Minimum optical phonon frequency and volume per atom of crystals of three elements

For 9 crystals of three elements we calculated the minimum optical phonon frequency and volume per atom with r2SCAN, using VASP, and the results are collected in the following table.

```
crystal          structure  min. optical phonon at Γ (cm⁻¹)  volume per atom (Å³)
AlGaBi2              P-4m2                            28.72                 32.16
RbAu3Se2             P-3m1                            35.00                 29.68
BaPb2P2              P-3m1                            40.92                 31.59
CsRbBr2              P-3m1                            48.22                 45.02
KCaBi               P4/nmm                            51.46                 40.93
Cs2PdCl6             Fm-3m                            52.96                 30.40
CdPbSe2               R-3m                            56.49                 26.10
ScIn3N4               P3m1                            68.02                 15.33
KMgH3     cubic perovskite                           194.62                 12.66
```

KMgH3 has the highest minimum optical phonon frequency here, 194.62 cm⁻¹, while AlGaBi2 has the lowest minimum optical phonon frequency, 28.72 cm⁻¹. As a rule of thumb for this table, the volume per atom is smaller in crystals whose minimum optical phonon frequency is higher. Not every pair fits. KCaBi has a minimum optical phonon frequency of 51.46 cm⁻¹ and RbAu3Se2 one of 35.00 cm⁻¹, so the minimum optical phonon frequency of KCaBi is higher, but the volume per atom of KCaBi is larger: 40.93 Å³, compared with 29.68 Å³ for RbAu3Se2.